Table of volume per atom, elastic constant C33, shear modulus and Debye temperature for crystals that contain carbon

We calculate the volume per atom, elastic constant C33, shear modulus and Debye temperature of 11 crystals that contain carbon with SevenNet-0, using SevenNet 0.13.0, and collect the results below.

| crystal | volume per atom (Å³) | C33 (GPa) | shear modulus (GPa) | elastic Debye temperature (K) |
|---|---|---|---|---|
| HfTa2CN2 (P3m1) | 11.31 | 384.05 | 82.1 | 359.76 |
| Sc3C2I (P-3m1) | 16.72 | 181.96 | 57.0 | 449.36 |
| Zr4HfP3C2 (R-3m) | 16.21 | 211.66 | 81.4 | 454.28 |
| Ti3CN2 (P-3m1) | 9.80 | 456.00 | 154.4 | 845.41 |
| TiCrC (P3m1) | 11.51 | 232.71 | 81.6 | 569.03 |
| ZrInCN (P4/mmm) | 12.93 | 420.86 | 101.5 | 522.36 |
| Ta2VCN2 (P3m1) | 10.65 | 585.24 | 92.2 | 425.64 |
| Zr4C3O (R-3m) | 12.93 | 344.86 | 103.6 | 557.66 |
| TaNbSiC (R3m) | 14.24 | 292.65 | 64.4 | 366.60 |
| ZrSi5C6 (P3m1) | 11.38 | 390.93 | 72.1 | 656.76 |
| Cd2Fe6CN (P4/mmm) | 11.65 | 300.09 | 61.8 | 401.68 |

The elastic constant C33 and the volume per atom mostly move in opposite directions across the table. The trend fails for ZrInCN against TiCrC: ZrInCN leads in elastic constant C33 (420.86 GPa against 232.71 GPa), but its volume per atom is larger (12.93 Å³ against 11.51 Å³). At 585.24 GPa, the elastic constant C33 of Ta2VCN2 is the highest in the set. Sc3C2I has the lowest, 181.96 GPa.